# Calculated formation energy, lattice parameter a and density of crystals of space group P4/nmm that contain phosphorus

Listed below are 11 crystals of space group P4/nmm that contain phosphorus together with their formation energy, lattice parameter a and density. Each value comes from a calculation with PBE in GPAW.

```
crystal  formation energy (eV/atom)  a (Å)  density (g/cm³)
BeInP                         −0.12   3.60            4.735
MnCrP                         −0.41   3.46            6.513
LiBeP                         −0.60   3.61            1.982
SrAlP                         −0.64   4.29            2.957
LiMgP                         −0.65   4.20            1.816
LiFeP                         −0.65   3.70            3.859
VMnP                          −0.69   3.47            6.205
SrSbP                         −0.69   4.45            4.536
TaMnP                         −0.72   3.55           11.034
SrSnP                         −0.76   4.39            4.518
ZrNiP2                        −0.99   3.61            6.030
```

- The lattice parameter a ranges from 3.46 Å for MnCrP to 4.45 Å for SrSbP.
- In most cases, a higher density goes together with a smaller lattice parameter a.
- Compare SrSbP and LiBeP: the density is higher for SrSbP (4.536 g/cm³ as opposed to 1.982 g/cm³), yet the lattice parameter a of SrSbP is larger, at 4.45 Å against 3.61 Å.